## Calculated outward shift of the neighbours, defect formation energy, gap between filled and empty levels and maximum shift of a host atom of chlorine vacancies

Listed here are 10 chlorine vacancies with their outward shift of the neighbours, defect formation energy, gap between filled and empty levels and maximum shift of a host atom. The values come from calculations with PBE, run in the unnamed code.

```
crystal       crystal structure                                                                                                     defect  mean outward shift of neighbours (Å)  defect formation energy (eV)  gap between filled and empty levels (eV)  max. shift of a host atom (Å)
Cs2Tl2Cl3F3                 R3m                                                                               Cl vacancy, cell of 29 atoms                                  −0.1                          1.54                                      0.11                            1.2
KSn2Cl5                  I4/mcm                                                                 Cl vacancy (1-fold site), cell of 31 atoms                                  −0.5                          2.70                                      0.47                            0.7
Cd2AgCCl                   P4mm                                                                               Cl vacancy, cell of 29 atoms                                  −0.1                          1.94                                      0.00                            0.7
InCl                       Cmcm                                                                               Cl vacancy, cell of 23 atoms                                  −0.2                          2.91                                      0.00                            0.5
Cs2CoNiCl6                P-3m1                                                                               Cl vacancy, cell of 29 atoms                                   0.2                          1.76                                      0.07                            0.2
CsRbNi2Cl6                P-6m2                                                                 Cl vacancy (site 2 of 2), cell of 29 atoms                                   0.1                          1.83                                      0.19                            0.2
Cs2SnCl6                  Fm-3m                                                                               Cl vacancy, cell of 35 atoms                                   0.0                          2.04                                      0.26                            0.2
RbTl5BrCl5                 Pmmm                                                                 Cl vacancy (site 1 of 3), cell of 23 atoms                                  −0.1                          3.22                                      0.00                            0.1
Cs2Rb2BrCl3                Pmm2  Cl vacancy (next to 2 Br, 4 Cl, 4 Cs and 4 Rb), +0.8% biaxial strain in the (100) plane, cell of 31 atoms                                   0.0                          4.38                                      0.13                            0.1
Ba2BiSbCl2O4               Amm2                                                                Cl vacancy (21-fold site), cell of 29 atoms                                   0.0                          4.09                                      0.28                            0.1
```

In this set, the outward shift of the neighbours does not follow the gap between filled and empty levels in any recognizable way.

Defect energies are given for neutral defects, with atoms exchanged with the pure elements.